Computed maximum gap near the Fermi level and change in volume per atom of point defects in crystals that contain carbon

The maximum gap near the Fermi level and change in volume per atom shown here for 10 point defects in crystals that contain carbon were obtained by calculation, with GFN1-xTB as the method and tblite as the program.

```
crystal  crystal structure                                                                defect  max. gap near the Fermi level (eV)  change in volume (%)
C                  diamond                                             P-doped, cell of 54 atoms                               5.880                  3.33
Si4SnC5                I-4                                             P-doped, cell of 40 atoms                               1.864                  2.74
Si7SnC8                R3m                                                               12.5% B                               0.358                  2.40
GeSiC2                 R3m                                            In-doped, cell of 28 atoms                               0.772                  1.88
Si3SnC4               P3m1  Sb-doped, −1.5% biaxial strain in the (0001) plane, cell of 32 atoms                               0.727                  1.50
Si5SnC6               P3m1                                            Sb-doped, cell of 48 atoms                               1.171                  1.03
Si5PbC6                 Cm                                            Ge-doped, cell of 24 atoms                               1.704                  0.57
Si4GeC5              I-4m2                                            Sb-doped, cell of 50 atoms                               2.001                  0.50
SiC                  I-4m2                         3.7% B, +1% biaxial strain in the (001) plane                               1.864                 −0.88
SiC7                 P-42m    H-doped, +0.8% biaxial strain in the (001) plane, cell of 32 atoms                               3.471                 −1.33
```

The largest maximum gap near the Fermi level in the table belongs to P-doped C, at 5.880 eV, and the smallest to Si7SnC8 with 12.5% B, at 0.358 eV. The maximum gap near the Fermi level and the change in volume per atom do not appear to be connected in any evident way here. The mean maximum gap near the Fermi level is 1.030 eV for the 4 crystals that contain tin and 2.615 eV for all the others.